Computed band gap and volume per atom of crystals with the cubic perovskite structure that contain iodine

The table below gives the band gap and volume per atom of 7 crystals with the cubic perovskite structure that contain iodine, all calculated with r2SCAN in the unnamed code.

| crystal | band gap (eV) | volume per atom (Å³) |
|---|---|---|
| KBaI3 | 3.76 | 60.67 |
| NaSrI3 | 3.10 | 52.37 |
| NaCaI3 | 3.08 | 45.98 |
| SrTlI3 | 2.92 | 51.47 |
| NaMgI3 | 1.82 | 38.79 |
| NaGeI3 | 0.47 | 40.85 |
| NaSnI3 | 0.42 | 47.70 |

On the whole, the band gap is larger where the volume per atom is larger. Not every pair follows the tendency. NaSnI3 has a larger volume per atom than NaMgI3 (47.70 Å³ against 38.79 Å³), yet its band gap of 0.42 eV is smaller than the 1.82 eV of NaMgI3.